# Results for crystals of space group R3m: minimum direct gaps

Below are 8 crystals of space group R3m. Their minimum direct gaps come from SCAN calculations run in VASP. Structural relaxation was done first, with PBEsol, and the calculations here were run on the resulting structures. The mean atomic mass needs no calculation of the crystal. It is fixed by the chemical formula.

| crystal | minimum direct gap (eV) | mean atomic mass (u) |
|---|---|---|
| Mg4Zn3O7 | 2.96 | 29 |
| AlIn3P4 | 1.47 | 62 |
| LiInAsCl | 1.21 | 58 |
| GaSb4N5 | 0.58 | 63 |
| AlIn3N4 | 0.39 | 53 |
| AlIn3As4 | 0.36 | 84 |
| AlGa3Sb4 | 0.24 | 90 |
| SnPbTeSe | 0.19 | 133 |

Crystals with a higher mean atomic mass mostly have a smaller minimum direct gap, though not in every case. One case against the tendency: AlIn3P4 has a mean atomic mass of 62 u and AlIn3N4 one of 53 u, but the minimum direct gap of AlIn3P4 (1.47 eV) is larger than that of AlIn3N4 (0.39 eV). Replacing one element by the next heavier one of its group changes the minimum direct gap in both directions: AlIn3N4 0.39 eV, AlIn3P4 1.47 eV, AlIn3As4 0.36 eV. The largest minimum direct gap in the set belongs to Mg4Zn3O7 at 2.96 eV, the smallest to SnPbTeSe at 0.19 eV.